Worked example: mean nearest-neighbour distance and density for crystals of space group R-3m

The mean nearest-neighbour distance and density of 16 crystals of space group R-3m are given below. These values come from calculations with MEAM in LAMMPS. Note on the mass column: it comes from the formula alone, not from the calculations.

| crystal | mean nearest-neighbour distance (Å) | density (g/cm³) | mean atomic mass (u) |
|---|---|---|---|
| Nb4C3 | 2.2805 | 7.498 | 58.2 |
| Fe5Ni | 2.3592 | 6.888 | 56.3 |
| FeCoNi6 | 2.4141 | 8.703 | 58.4 |
| Fe3Co | 2.4598 | 8.135 | 56.6 |
| Mn2Fe3Co3 | 2.4697 | 8.090 | 56.8 |
| CrCo3 | 2.4957 | 8.476 | 57.2 |
| Ni4Pd | 2.5085 | 9.512 | 68.2 |
| Co3Pd | 2.5170 | 9.684 | 70.8 |
| AlNi | 2.5318 | 5.537 | 42.8 |
| Nb6Fe7 | 2.5412 | 8.394 | 73.0 |
| AlPt | 2.5942 | 12.507 | 111.0 |
| Al3Ni | 2.5970 | 3.948 | 34.9 |
| CuAg | 2.6843 | 9.677 | 85.7 |
| TiV | 2.8272 | 5.006 | 49.4 |
| Ag | 2.8781 | 10.600 | 107.9 |
| Ti | 2.9003 | 4.511 | 47.9 |

For AlPt the density is 12.507 g/cm³, the highest value in the table. For Al3Ni it is 3.948 g/cm³, the lowest value. The density and the mean atomic mass go roughly hand in hand here. A higher density generally comes with a higher mean atomic mass.

An exception to the trend: FeCoNi6 has a higher density than Nb6Fe7 (8.703 g/cm³ against 8.394 g/cm³), but a lower mean atomic mass (58.4 u against 73.0 u). Compare Nb6Fe7 with FeCoNi6. The atoms of Nb6Fe7 are heavier, yet Nb6Fe7 is the less dense crystal. Its volume per atom is 14.43 Å³, while that of FeCoNi6 is 11.14 Å³. Since density is mass over volume per atom, the larger volume explains the result. We find the same kind of exception for Fe3Co and Nb4C3. Here Fe3Co has the higher density, 8.135 g/cm³ compared with 7.498 g/cm³. Its mean atomic mass should then follow the tendency. Instead, the mean atomic mass of Fe3Co is lower, at 56.6 u compared with 58.2 u for Nb4C3. The atoms of Nb4C3 are heavier than those of Fe3Co. Even so, Nb4C3 is less dense. Its atoms take up more room, 12.90 Å³ per atom against 11.56 Å³. Density is mean atomic mass divided by volume per atom, and here the volume wins.